Refractive index at 193 nm, minimum optical phonon frequency and maximum zone-centre phonon frequency without LO shift for a set of crystals that contain indium

We start with a table of 6 crystals that contain indium. Its columns show the refractive index at 193 nm, minimum optical phonon frequency and maximum zone-centre phonon frequency without LO shift, each calculated with GPAW at the PBEsol level.

| crystal | structure | refractive index at 193 nm | min. optical phonon at Γ (cm⁻¹) | max. phonon at Γ, no LO shift (cm⁻¹) |
|---|---|---|---|---|
| GaInAu2S4 | I-42m | 1.99 | −31.2 | 336.90 |
| InCuSe2 | P-4m2 | 1.95 | 50.2 | 208.02 |
| GaInS3 | Cc | 2.24 | 50.7 | 393.39 |
| CuInS2 | P-4m2 | 1.83 | 64.5 | 305.24 |
| Li2GaInS4 | I-42m | 2.45 | 87.5 | 389.63 |
| In2O3 | R-3c | 2.01 | 121.8 | 585.83 |

The highest refractive index at 193 nm in this table is that of Li2GaInS4, 2.45, while the lowest is that of CuInS2, 1.83. Broadly speaking, where the refractive index at 193 nm is higher, the maximum zone-centre phonon frequency without LO shift is higher as well.

Compare Li2GaInS4 with In2O3. Although Li2GaInS4 has the higher refractive index at 193 nm of the two (2.45 and 2.01), its maximum zone-centre phonon frequency without LO shift of 389.63 cm⁻¹ is lower than the 585.83 cm⁻¹ of In2O3. Although GaInAu2S4 and In2O3 are almost level in refractive index at 193 nm (1.99 against 2.01), the maximum zone-centre phonon frequency without LO shift of GaInAu2S4 is 336.90 cm⁻¹ and that of In2O3 is 585.83 cm⁻¹. If we pick out the 3 crystals that contain gallium, their average refractive index at 193 nm is 2.23. For the others, it is 1.93.

Look out for any negative numbers in this table. By convention, a negative phonon frequency represents an imaginary one, and that means the structure is not stable as it stands.